Below are maximum shift of a host atom and density of states near the Fermi level of 7 point defects in crystals that contain antimony. They come from PBEsol calculations run in VASP.

```json
[
  {"crystal": "Fe4SbAs", "crystal structure": "P4mm", "defect": "As interstitial, cell of 25 atoms", "max. shift of a host atom (Å)": 1.967, "DOS within 0.4 eV of the Fermi level (states/eV per atom)": 0.943},
  {"crystal": "AlSb", "crystal structure": "–", "defect": "Al vacancy, sheet, cell of 35 atoms", "max. shift of a host atom (Å)": 0.273, "DOS within 0.4 eV of the Fermi level (states/eV per atom)": 0.509},
  {"crystal": "PdSb2", "crystal structure": "Pa-3", "defect": "Sb interstitial, cell of 25 atoms", "max. shift of a host atom (Å)": 1.237, "DOS within 0.4 eV of the Fermi level (states/eV per atom)": 0.397},
  {"crystal": "GaIn2Sb3", "crystal structure": "P3m1", "defect": "In vacancy (site 1 of 2), cell of 23 atoms", "max. shift of a host atom (Å)": 0.473, "DOS within 0.4 eV of the Fermi level (states/eV per atom)": 0.389},
  {"crystal": "CaSb2", "crystal structure": "Cmcm", "defect": "O interstitial, cell of 31 atoms", "max. shift of a host atom (Å)": 0.298, "DOS within 0.4 eV of the Fermi level (states/eV per atom)": 0.291},
  {"crystal": "TlSbPBr", "crystal structure": "R3m", "defect": "Tl-on-Sb antisite, cell of 28 atoms", "max. shift of a host atom (Å)": 0.138, "DOS within 0.4 eV of the Fermi level (states/eV per atom)": 0.177},
  {"crystal": "SrAg4SbAs", "crystal structure": "R3m", "defect": "As-on-Sb antisite, cell of 28 atoms", "max. shift of a host atom (Å)": 0.252, "DOS within 0.4 eV of the Fermi level (states/eV per atom)": 0.154}
]
```

The highest density of states near the Fermi level belongs to the As interstitial in Fe4SbAs. The lowest belongs to the As-on-Sb antisite in SrAg4SbAs. The maximum shift of a host atom and the density of states near the Fermi level tend to rise together. The In vacancy in GaIn2Sb3 and the Al vacancy in AlSb go against the tendency. The maximum shift of a host atom is larger for the In vacancy in GaIn2Sb3, at 0.473 Å against 0.273 Å. Its density of states near the Fermi level is still lower, at 0.389 states/eV per atom against 0.509 states/eV per atom.